Each row is one of 8 single layers, and the columns give the band gap and mean nearest-neighbour distance. The numbers are calculated, using PBE as implemented in GPAW.

\begin{tabular}{lrr}
\hline
crystal & band gap (eV) & mean nearest-neighbour distance (Å) \\
\hline
LaBr2 & 0.00 & 3.06 \\
Sn4Te3S5 & 0.00 & 2.69 \\
TiW2Te3Se3 & 0.00 & 2.62 \\
TaNbTe2S2 & 0.00 & 2.57 \\
HfNbS4 & 0.00 & 2.50 \\
WSnSeS3 & 0.00 & 2.47 \\
Al4TeSeS2 & 1.54 & 2.40 \\
GeSnBrN & 0.85 & 2.23 \\
\hline
\end{tabular}

If you sort by mean nearest-neighbour distance, the band gap tends to drop as you go along. It is a tendency, not a strict rule. Not every pair fits. For Al4TeSeS2 the mean nearest-neighbour distance is 2.40 Å and for GeSnBrN it is 2.23 Å, so Al4TeSeS2 is ahead there. Its band gap, however, is larger: 1.54 eV for Al4TeSeS2, 0.85 eV for GeSnBrN.